**Computed distance to the site's neighbours and change in volume per atom for a set of carbon-doped crystals**

I calculated the distance to the site's neighbours and change in volume per atom of 18 carbon-doped crystals with PET-MAD-S 1.6, using UPET, and the values are collected below.

```
crystal    crystal structure                                                                defect  mean distance to neighbours (Å)  change in volume (%)
CaPdBN                P4/nmm                                             C-doped, cell of 32 atoms                            1.431                 0.791
InN                rock salt                                             C-doped, cell of 32 atoms                            2.330                 0.603
HfN                rock salt                                             C-doped, cell of 32 atoms                            2.236                 0.570
MoN                 P6_3/mmc                                             C-doped, cell of 32 atoms                            2.142                 0.554
ZrHfN2                P4/mmm                                             C-doped, cell of 32 atoms                            2.257                 0.528
NbN                  WC type                                             C-doped, cell of 36 atoms                            2.229                 0.327
TaW2Mo2N5               P3m1                                             C-doped, cell of 40 atoms                            2.183                 0.213
Al2PN                   R-3m                                             C-doped, cell of 28 atoms                            2.079                −0.007
WB4                     Immm    C-doped, +1.5% biaxial strain in the (001) plane, cell of 40 atoms                            1.875                −0.136
MoB4                    Immm                                             C-doped, cell of 25 atoms                            1.846                −0.374
Mo3B                    Cmcm                                             C-doped, cell of 24 atoms                            2.318                −0.397
GeTe                      Cm  C-doped, −1.5% biaxial strain in the (11-20) plane, cell of 32 atoms                            2.906                −0.989
Si3Ge                   Cmcm    C-doped, +2.4% biaxial strain in the (010) plane, cell of 32 atoms                            2.042                −2.687
Bi2Se               I4_1/amd                                             C-doped, cell of 24 atoms                            2.349                −2.791
In3AsPN                 P3m1                                             C-doped, cell of 24 atoms                            2.186                −3.720
Sn3P2N2               P2_1/m                                             C-doped, cell of 28 atoms                            2.406                −4.157
Sn                   diamond                                             C-doped, cell of 32 atoms                            2.285                −5.038
SiO2                P4_12_12                                             C-doped, cell of 48 atoms                            1.390                −6.002
```

Knowing the distance to the site's neighbours of a crystal here says little about its change in volume per atom. The largest change in volume per atom I found is that of C-doped CaPdBN (0.791 %). The smallest change in volume per atom is that of C-doped SiO2 (−6.002 %).